This table gives computed effective electron mass, band gap and density for 7 crystals of space group P3m1 that contain oxygen. The calculations used r2SCAN as implemented in the unnamed code. We list the mean atomic mass for reference. It derives from the formula, not from the calculations.

```
crystal	electron mass (mₑ)	mean atomic mass (u)	band gap (eV)	density (g/cm³)
MgZn2Ge3O6	0.4	39	0.6	4.29
Ti2SiPbO8	0.8	38	2.2	2.63
RbK2Nb3O9	0.9	39	2.8	4.91
La2Y2Sc2O9	1.6	46	3.2	5.59
Ba3Sr2Ta2Nb2O15	0.8	57	3.7	6.80
La2LuScO6	1.3	59	4.0	6.93
La2Lu2Y2O9	1.9	63	4.0	7.40
```

Crystals with a larger band gap tend to have a higher density. The trend is not strict. Ti2SiPbO8 and MgZn2Ge3O6 run against this trend. Ti2SiPbO8 has the larger band gap (2.2 eV against 0.6 eV). Yet its density is lower (2.63 g/cm³ against 4.29 g/cm³). Averaged over the 3 crystals that contain lanthanum, the band gap is 3.7 eV. The other crystals give a mean of 2.3 eV.